Crystals that contain titanium: volume per atom, effective hole mass and density

The table covers 6 crystals that contain titanium. Their volume per atom, effective hole mass and density were obtained from calculations with PBEsol in SIESTA.

| crystal | structure | volume per atom (Å³) | hole mass (mₑ) | density (g/cm³) |
|---|---|---|---|---|
| Ti2SnPb3O9 | Cm | 12.849 | 0.6 | 8.4 |
| TiSnPb2O6 | P4/mmm | 12.992 | 0.5 | 8.7 |
| BaSrHfTiO6 | Pmmm | 13.131 | 1.2 | 6.9 |
| CaTiN2 | I-42d | 14.000 | 1.0 | 3.4 |
| TiZnCl6 | R-3 | 20.923 | 0.9 | 3.2 |
| HfTiS4 | I-4 | 25.526 | 1.9 | 3.8 |

The volume per atom ranges from 12.849 Å³ for Ti2SnPb3O9 to 25.526 Å³ for HfTiS4. Where the density is higher, the volume per atom is usually smaller. Compare TiSnPb2O6 and Ti2SnPb3O9: density 8.7 g/cm³ and 8.4 g/cm³, volume per atom 12.992 Å³ and 12.849 Å³. Despite the higher density, TiSnPb2O6 has the larger volume per atom. Density equals the mean atomic mass divided by the volume per atom. With mass in u and volume in Å³, multiplying by 1.6605 gives g/cm³.